# Change in volume per atom and maximum gap near the Fermi level across point defects in crystals that contain potassium

Below you'll find 7 point defects in crystals that contain potassium with their change in volume per atom and maximum gap near the Fermi level. These are calculated values. The method was PBE, run in VASP.

| crystal | crystal structure | defect | change in volume (%) | max. gap near the Fermi level (eV) |
|---|---|---|---|---|
| K2Te | Immm | Bi-doped, +1% biaxial strain in the (110) plane, cell of 24 atoms | 0.8 | 1.1 |
| K2TaNbO6 | Fm-3m | Ca-doped, cell of 30 atoms | -0.2 | 1.7 |
| K2NaInP2 | C2/c | Sn-doped, cell of 24 atoms | 1.2 | 0.9 |
| K6BiSbS8 | Cm | 16.7% Sr | -2.0 | 1.1 |
| K2IBr | P4/mmm | Te-doped, cell of 32 atoms | -0.3 | 2.4 |
| KNbSe2 | P6_3/mmc | As-doped, −2% biaxial strain in the (0001) plane, cell of 32 atoms | 0.2 | 0.7 |
| RbKH2 | R-3m | Na-doped, cell of 28 atoms | -2.7 | 3.1 |

- The change in volume per atom ranges from -2.7 % for Na-doped RbKH2 to 1.2 % for Sn-doped K2NaInP2.
- Maximum gap near the Fermi level and change in volume per atom mostly move in opposite directions. Where the maximum gap near the Fermi level is larger, the change in volume per atom is usually smaller.
- Compare Ca-doped K2TaNbO6 with K6BiSbS8 with 16.7% Sr. Ca-doped K2TaNbO6 has the larger maximum gap near the Fermi level of the two, 1.7 eV against 1.1 eV. Its change in volume per atom is still larger, -0.2 % against -2.0 %.